**The maximum atomic spin moment and Fermi velocity of crystals that contain copper**

For 10 crystals that contain copper, the maximum atomic spin moment and Fermi velocity given below were calculated with vdW-DF-C09 using SIESTA. All structures had been relaxed with PBEsol prior to the calculations reported here. Mean atomic masses in the table follow from the formulas and are not outputs of the calculations.

<table>
<tr><th>crystal</th><th>structure</th><th>mean atomic mass (u)</th><th>max. spin moment of an atom (μB)</th><th>mean Fermi velocity (×10⁵ m/s)</th></tr>
<tr><td>NiCu</td><td>CsCl type</td><td>61</td><td>0.157</td><td>2.1</td></tr>
<tr><td>NiCu</td><td>C2/m</td><td>61</td><td>0.044</td><td>2.3</td></tr>
<tr><td>Ti2CoCu</td><td>P4/mmm</td><td>55</td><td>0.001</td><td>2.4</td></tr>
<tr><td>CoCu</td><td>CsCl type</td><td>61</td><td>1.350</td><td>3.2</td></tr>
<tr><td>CoCu</td><td>R-3m</td><td>61</td><td>1.445</td><td>3.3</td></tr>
<tr><td>CoNiCu2</td><td>P4mm</td><td>61</td><td>1.518</td><td>3.3</td></tr>
<tr><td>AlCoCu2</td><td>P4mm</td><td>53</td><td>0.171</td><td>3.5</td></tr>
<tr><td>CoCu2Pt</td><td>P4mm</td><td>95</td><td>1.587</td><td>3.6</td></tr>
<tr><td>CoCu3</td><td>Cmmm</td><td>62</td><td>1.479</td><td>3.9</td></tr>
<tr><td>CoCu2Ag</td><td>P-6m2</td><td>73</td><td>1.585</td><td>4.3</td></tr>
</table>

Crystals with a larger maximum atomic spin moment generally have a higher Fermi velocity as well. NiCu (CsCl type) has a larger maximum atomic spin moment than Ti2CoCu (0.157 μB against 0.001 μB), yet its Fermi velocity is lower, at 2.1 ×10⁵ m/s against 2.4 ×10⁵ m/s.